## Effective electron mass and band gap of crystals that contain cadmium

This table covers 8 crystals that contain cadmium. The columns give effective electron mass and band gap, calculated with r2SCAN in the unnamed plane-wave code. These calculations start from structures relaxed with another method, PBE. No calculation is needed for the mean atomic mass. The formula gives it.

| crystal | electron mass (mₑ) | band gap (eV) | mean atomic mass (u) |
|---|---|---|---|
| Mg4CdO5 (R-3m) | 0.463 | 2.898 | 29 |
| BaCdSeO (Pm) | 0.317 | 0.724 | 86 |
| Cd4SiGeO8 (I-4) | 0.279 | 1.867 | 48 |
| Ga2CdS4 (I-4) | 0.232 | 2.571 | 54 |
| Ga2CdSe4 (I-4) | 0.164 | 1.803 | 81 |
| Ga2CdTe4 (I-4) | 0.145 | 1.478 | 109 |
| MgZnCd4O6 (P3m1) | 0.130 | 0.496 | 53 |
| MgCd5O6 (P3m1) | 0.111 | 0.352 | 57 |

A larger effective electron mass mostly goes with a larger band gap. BaCdSeO does not follow this. Its effective electron mass is larger than that of Ga2CdS4, 0.317 mₑ against 0.232 mₑ. Yet its band gap is smaller: 0.724 eV against 2.571 eV. Going down the group, the effective electron mass falls steadily: Ga2CdS4 0.232 mₑ, Ga2CdSe4 0.164 mₑ, Ga2CdTe4 0.145 mₑ. The effective electron mass is largest for Mg4CdO5 (0.463 mₑ) and smallest for MgCd5O6 (0.111 mₑ).